**Table of density and volume per atom for crystals of space group P-6m2**

The density and volume per atom of 9 crystals of space group P-6m2 are tabulated below. I obtained them from calculations with PBE, carried out in VASP. The column with the mean atomic mass comes from the formula alone.

| crystal | density (g/cm³) | volume per atom (Å³) | mean atomic mass (u) |
|---|---|---|---|
| ZrIn2Te2 | 3.7 | 51.8 | 115.21 |
| Nd2Y2Cl | 4.4 | 37.6 | 100.35 |
| La2Ta | 9.0 | 28.2 | 152.92 |
| NbWS4 | 5.5 | 20.4 | 67.50 |
| Ta5C | 15.4 | 16.5 | 152.79 |
| LiHf4O3 | 11.5 | 13.8 | 96.11 |
| Al2C3 | 2.4 | 12.7 | 18.00 |
| TaHO2 | 8.6 | 10.3 | 53.49 |
| LiTaBe2N3 | 5.7 | 10.3 | 35.42 |

I see a tendency for the mean atomic mass to follow the volume per atom: where the volume per atom is larger, the mean atomic mass is mostly higher too. I find that ZrIn2Te2 and La2Ta break the tendency. ZrIn2Te2 has the larger volume per atom (51.8 Å³ to 28.2 Å³), while its mean atomic mass, 115.21 u, is lower than that of La2Ta, 152.92 u.

Volumes from PBE are usually a little larger than measured, so the densities here are likely slightly low.